Minimum direct gap and formation energy across a set of crystals of 5 elements

The table gives calculated values of the minimum direct gap and formation energy for 8 crystals of 5 elements. The calculations were done in GPAW 26.7.0 with PBE.

```json
[
  {"crystal": "Ge2BiSbTeSe4", "structure": "Cm", "minimum direct gap (eV)": 0.300, "formation energy (eV/atom)": -0.21},
  {"crystal": "ZrHfSiGeS8", "structure": "I-4", "minimum direct gap (eV)": 0.698, "formation energy (eV/atom)": -0.84},
  {"crystal": "Y4Sc2AlInN8", "structure": "Pm", "minimum direct gap (eV)": 0.640, "formation energy (eV/atom)": -1.34},
  {"crystal": "MgZnSiSnO6", "structure": "R3", "minimum direct gap (eV)": 2.728, "formation energy (eV/atom)": -2.05},
  {"crystal": "SrLaTlWO6", "structure": "F-43m", "minimum direct gap (eV)": 2.493, "formation energy (eV/atom)": -2.41},
  {"crystal": "SrZrTiPbO6", "structure": "F-43m", "minimum direct gap (eV)": 2.487, "formation energy (eV/atom)": -2.77},
  {"crystal": "Ba2SrHfTi2O9", "structure": "Cmmm", "minimum direct gap (eV)": 2.223, "formation energy (eV/atom)": -3.14},
  {"crystal": "BaSrZrHfO6", "structure": "I-4", "minimum direct gap (eV)": 3.664, "formation energy (eV/atom)": -3.29}
]
```

BaSrZrHfO6 has the largest minimum direct gap in the table (3.664 eV), while the smallest minimum direct gap belongs to Ge2BiSbTeSe4 (0.300 eV). In most cases, a crystal with a larger minimum direct gap has a lower formation energy.

MgZnSiSnO6 and Ba2SrHfTi2O9 go against this tendency. MgZnSiSnO6 has the larger minimum direct gap of the two (2.728 eV against 2.223 eV), but its formation energy (-2.05 eV/atom) is higher than that of Ba2SrHfTi2O9 (-3.14 eV/atom). Taking only the 5 crystals that contain oxygen, the mean minimum direct gap comes out as 2.719 eV, compared with 0.546 eV for the remaining ones.